Calculated values of band gaps for crystals of space group R-3m

Using r2SCAN in VASP, we calculated the band gaps of 9 crystals of space group R-3m, which the table below summarizes. The mean atomic mass follows from the formula alone and does not depend on the calculations.

| crystal | mean atomic mass (u) | band gap (eV) |
|---|---|---|
| Hf | 178 | 0.00 |
| Zr | 91 | 0.00 |
| Nb | 93 | 0.00 |
| MnS | 43 | 1.70 |
| Pt3Sn2Se2 | 140 | 0.00 |
| Sr2TeO | 80 | 1.40 |
| GeCN2 | 28 | 1.16 |
| CsCl | 84 | 5.42 |
| Sr2SeO | 68 | 2.35 |

The band gap mostly decreases as the mean atomic mass increases. Compared with GeCN2, CsCl has a higher mean atomic mass (84 u against 28 u) but a larger band gap (5.42 eV against 1.16 eV), contrary to the trend.